# Worked example: maximum shift of a host atom, defect formation energy and outward shift of the neighbours of point defects in crystals that contain calcium

We begin with a table of 8 point defects in crystals that contain calcium, giving the maximum shift of a host atom, defect formation energy and outward shift of the neighbours of each as calculated with SevenNet-l3i5 in the program SevenNet 0.13.0.

```
crystal     crystal structure                                               defect  max. shift of a host atom (Å)  defect formation energy (eV)  mean outward shift of neighbours (Å)
CaCuF4                 I4/mcm                         Cu vacancy, cell of 23 atoms                           0.26                           4.4                                  0.26
Ca2PtO4                  Pbam  O vacancy (next to 4 Ca and 1 Pt), cell of 27 atoms                           0.22                           3.3                                  0.03
CaH2                     Pnma           H vacancy (11-fold site), cell of 47 atoms                           0.13                           0.7                                  0.00
CaCo2P2                I4/mmm                   P-on-Co antisite, cell of 25 atoms                           0.12                           2.1                                  0.12
CaCo2As2               I4/mmm                         Co vacancy, cell of 24 atoms                           0.12                           0.3                                 -0.12
CaRh2             cubic Laves                         Rh vacancy, cell of 23 atoms                           0.11                           0.8                                  0.06
Ca3Ag3AsP2                P-6  P vacancy (next to 6 Ag and 3 Ca), cell of 26 atoms                           0.10                           1.4                                 -0.05
CaAl2             cubic Laves                  Al-on-Ca antisite, cell of 24 atoms                           0.09                           0.6                                 -0.03
```

- Of all the crystals listed, the Cu vacancy in CaCuF4 has the largest outward shift of the neighbours (0.26 Å) and the Co vacancy in CaCo2As2 the smallest (-0.12 Å).
- The outward shift of the neighbours and the defect formation energy broadly rise together: the crystals with a larger outward shift of the neighbours are, for the most part, those with a higher defect formation energy.
- Compare the H vacancy in CaH2 with the P vacancy in Ca3Ag3AsP2. The outward shift of the neighbours of the H vacancy in CaH2 is larger (0.00 Å against -0.05 Å), while its defect formation energy is lower (0.7 eV against 1.4 eV).

All defects are taken as neutral, with energies referred to atoms exchanged with the pure elements.